Listed below are the maximum shift of a host atom, defect formation energy and outward shift of the neighbours of 10 point defects in crystals that contain germanium, as calculated with MACE-MPA-0 in MACE 0.3.16.

| crystal | crystal structure | defect | max. shift of a host atom (Å) | defect formation energy (eV) | mean outward shift of neighbours (Å) |
|---|---|---|---|---|---|
| Ge5SnN8 | Pm | N vacancy (site 7 of 8), cell of 27 atoms | 0.19 | 1.780 | -0.113 |
| Ge3As4 | P31c | As vacancy (site 3 of 4), cell of 27 atoms | 0.47 | 0.742 | -0.246 |
| Nb3Ge | Pm-3n | Ge vacancy, cell of 31 atoms | 0.04 | 4.031 | 0.024 |
| SiGe3 | P3m1 | Ge-on-Si antisite (site 2 of 2), cell of 32 atoms | 0.05 | -0.110 | 0.046 |
| W2MoSi5Ge | Cm | Mo-on-W antisite (next to 3 Ge and 7 Si), cell of 27 atoms | 0.01 | -0.470 | -0.005 |
| HfGeSn2O8 | Immm | O vacancy (next to 1 Hf and 2 Sn), cell of 23 atoms | 0.11 | 4.319 | -0.004 |
| GeSn3O8 | Cmmm | O vacancy (site 1 of 3), cell of 23 atoms | 0.38 | 4.134 | 0.041 |
| TiNiGe | Pnma | Ni vacancy, cell of 23 atoms | 0.16 | 1.469 | -0.024 |
| Si11Ge | P3m1 | Si vacancy (site 9 of 11), cell of 35 atoms | 0.38 | 2.796 | -0.239 |
| Ge9Sn | Cm | Ge vacancy (site 7 of 9), cell of 29 atoms | 1.87 | 1.318 | -0.499 |

Crystals with a larger maximum shift of a host atom mostly have a smaller outward shift of the neighbours, though not every pair follows this. Not every pair follows this. The O vacancy in GeSn3O8 has a larger maximum shift of a host atom than the Mo-on-W antisite in W2MoSi5Ge, 0.38 Å against 0.01 Å, yet its outward shift of the neighbours is larger: 0.041 Å against -0.005 Å. At the top end of the outward shift of the neighbours range stands the Ge-on-Si antisite in SiGe3 with 0.046 Å. The bottom end is the Ge vacancy in Ge9Sn with -0.499 Å. All defects are taken as neutral. Their energies refer to exchange of atoms with the pure elements.